## Worked example: density of states near the Fermi level, product of resistivity and mean free path and Fermi velocity for crystals that contain niobium

Below are 8 crystals that contain niobium. Their density of states near the Fermi level, product of resistivity and mean free path and Fermi velocity were computed at the r2SCAN level with the unnamed code. The crystal structures were relaxed beforehand with PBEsol.

```json
[
  {"crystal": "NbCu (I4_1/amd)", "DOS within 0.2 eV of the Fermi level (states/eV per atom)": 0.987, "resistivity × mean free path (×10⁻¹⁶ Ω m²)": 8.267, "mean Fermi velocity (×10⁵ m/s)": 3.10},
  {"crystal": "TaNbRu2 (P4/mmm)", "DOS within 0.2 eV of the Fermi level (states/eV per atom)": 0.782, "resistivity × mean free path (×10⁻¹⁶ Ω m²)": 7.987, "mean Fermi velocity (×10⁵ m/s)": 4.34},
  {"crystal": "TiNbRu2 (P4/mmm)", "DOS within 0.2 eV of the Fermi level (states/eV per atom)": 0.681, "resistivity × mean free path (×10⁻¹⁶ Ω m²)": 10.420, "mean Fermi velocity (×10⁵ m/s)": 3.73},
  {"crystal": "NbSiC2 (P-4m2)", "DOS within 0.2 eV of the Fermi level (states/eV per atom)": 0.648, "resistivity × mean free path (×10⁻¹⁶ Ω m²)": 9.694, "mean Fermi velocity (×10⁵ m/s)": 3.53},
  {"crystal": "NbAlCN (P3m1)", "DOS within 0.2 eV of the Fermi level (states/eV per atom)": 0.605, "resistivity × mean free path (×10⁻¹⁶ Ω m²)": 13.210, "mean Fermi velocity (×10⁵ m/s)": 2.29},
  {"crystal": "NbAl (I4_1/amd)", "DOS within 0.2 eV of the Fermi level (states/eV per atom)": 0.504, "resistivity × mean free path (×10⁻¹⁶ Ω m²)": 12.876, "mean Fermi velocity (×10⁵ m/s)": 4.77},
  {"crystal": "NbAlPC (P3m1)", "DOS within 0.2 eV of the Fermi level (states/eV per atom)": 0.337, "resistivity × mean free path (×10⁻¹⁶ Ω m²)": 15.891, "mean Fermi velocity (×10⁵ m/s)": 5.54},
  {"crystal": "NbAlRu2 (P4/mmm)", "DOS within 0.2 eV of the Fermi level (states/eV per atom)": 0.268, "resistivity × mean free path (×10⁻¹⁶ Ω m²)": 20.357, "mean Fermi velocity (×10⁵ m/s)": 4.79}
]
```

Compare any two crystals in the table. In most cases, the one with the larger product of resistivity and mean free path has the lower density of states near the Fermi level. NbCu and TaNbRu2 run against this tendency. Although NbCu has the larger product of resistivity and mean free path (8.267 ×10⁻¹⁶ Ω m², compared with 7.987 ×10⁻¹⁶ Ω m² for TaNbRu2), its density of states near the Fermi level of 0.987 states/eV per atom is higher than the 0.782 states/eV per atom of TaNbRu2. We now average the product of resistivity and mean free path over two groups. For the 4 crystals that contain aluminium, the mean is 15.584 ×10⁻¹⁶ Ω m². For all others it is 9.092 ×10⁻¹⁶ Ω m².